### Calculated lattice parameter a and density of crystals with the rock-salt structure

For 7 crystals with the rock-salt structure, the lattice parameter a and density were calculated with HF using VASP 6.6.1, and the results are collected in the table below.

\begin{tabular}{lrr}
\hline
crystal & a (Å) & density (g/cm³) \\
\hline
KCl & 6.54 & 1.8 \\
LiCl & 5.25 & 1.9 \\
NaCl & 5.77 & 2.0 \\
CdS & 5.60 & 5.5 \\
PbSe & 6.37 & 7.3 \\
CdO & 4.75 & 8.0 \\
HfC & 4.70 & 12.2 \\
\hline
\end{tabular}

The lattice parameter a ranges from 4.70 Å for HfC to 6.54 Å for KCl. As a general tendency, rather than a rule, the crystals with a larger lattice parameter a are those with a lower density. PbSe departs from this tendency: its lattice parameter a is larger than that of LiCl (6.37 Å against 5.25 Å), yet its density is higher (7.3 g/cm³ against 1.9 g/cm³). With values of 4.75 Å and 4.70 Å, CdO and HfC are nearly alike in lattice parameter a, whereas their density of 8.0 g/cm³ and 12.2 g/cm³ sets them clearly apart. As one element is replaced by its heavier group neighbours (LiCl 5.25 Å, NaCl 5.77 Å, KCl 6.54 Å), the lattice parameter a grows steadily.